# Data set: point defects in crystals that contain zinc and their substitution energy, distance to the site's neighbours and change in volume per atom

Each row of the table is one of 8 point defects in crystals that contain zinc. The columns give substitution energy, distance to the site's neighbours and change in volume per atom, calculated with PBEsol and the program VASP 6.6.1.

```
crystal,crystal structure,defect,substitution energy (eV),mean distance to neighbours (Å),change in volume (%)
ZnSnO3,R32,"In-doped, cell of 40 atoms",2.0,2.1843,0.1
MgZnS2,P-4m2,"Br-doped, +1.5% biaxial strain in the (001) plane, cell of 32 atoms",1.7,2.7249,2.0
ZnSiO3,R32,"Cd-doped, cell of 40 atoms",1.6,2.0981,2.0
MgZnSeS,P3m1,"Sb-doped, cell of 36 atoms",2.8,2.6301,1.3
MgZn3O4,Pm,"Cu-doped, cell of 32 atoms",2.5,1.9800,-0.2
ZnHgSe2,P3m1,"Sb-doped, cell of 32 atoms",1.4,2.6529,0.6
HfZn2GeO6,R3,"Nb-doped, cell of 40 atoms",-1.7,2.0238,2.2
Zn2SeS,R3m,"Cl-doped, cell of 32 atoms",1.5,2.5535,2.2
```

The distance to the site's neighbours ranges from 1.9800 Å for Cu-doped MgZn3O4 to 2.7249 Å for Br-doped MgZnS2. So Br-doped MgZnS2 has the largest value, and Cu-doped MgZn3O4 has the smallest. Now we compare the change in volume per atom with the distance to the site's neighbours. In this table, no clear relation between them can be seen. Some crystals here contain oxygen, namely 4 of them. Their distance to the site's neighbours averages 2.0716 Å. The rest average 2.6403 Å. We consider neutral defects only. Each energy assumes that atoms are exchanged with the pure elements.